We calculated the band gap and effective electron mass of 8 crystals that contain cadmium with PBE+D3 in CP2K, and the table summarizes the results. Structural relaxation was done beforehand with PBEsol. Unlike the other columns, the mean atomic mass follows from the chemical formula and needs no calculation.

\begin{tabular}{lrrr}
\hline
crystal & band gap (eV) & electron mass (mₑ) & mean atomic mass (u) \\
\hline
ZnCdHgTe3 (P1) & 0.38 & 0.033 & 126.9 \\
Zn2Cd3HgTe6 (P1) & 0.60 & 0.051 & 119.5 \\
MgZn4CdTe6 (C2) & 1.30 & 0.097 & 97.0 \\
Mg2Zn2CdTe5 (Pm) & 1.33 & 0.112 & 93.0 \\
Cd3SiO5 (P4/nmm) & 1.04 & 0.246 & 49.5 \\
MgZn4CdS6 (C2) & 2.10 & 0.184 & 49.2 \\
MgCdO2 (P-4m2) & 1.00 & 0.205 & 42.2 \\
Mg2ZnCdO4 (Cm) & 0.78 & 0.215 & 36.3 \\
\hline
\end{tabular}

Cd3SiO5 has the largest effective electron mass in the table (0.246 mₑ), and ZnCdHgTe3 the smallest (0.033 mₑ). The effective electron mass and the mean atomic mass tend to move in opposite directions here: a larger effective electron mass usually comes with a lower mean atomic mass. Compare Cd3SiO5 with MgCdO2. Although Cd3SiO5 has the larger effective electron mass (0.246 mₑ versus 0.205 mₑ), its mean atomic mass of 49.5 u is higher than the 42.2 u of MgCdO2. The 4 crystals that contain tellurium have a mean effective electron mass of 0.073 mₑ, compared with 0.212 mₑ for the others. Band gaps calculated with PBE+D3 are usually smaller than measured ones.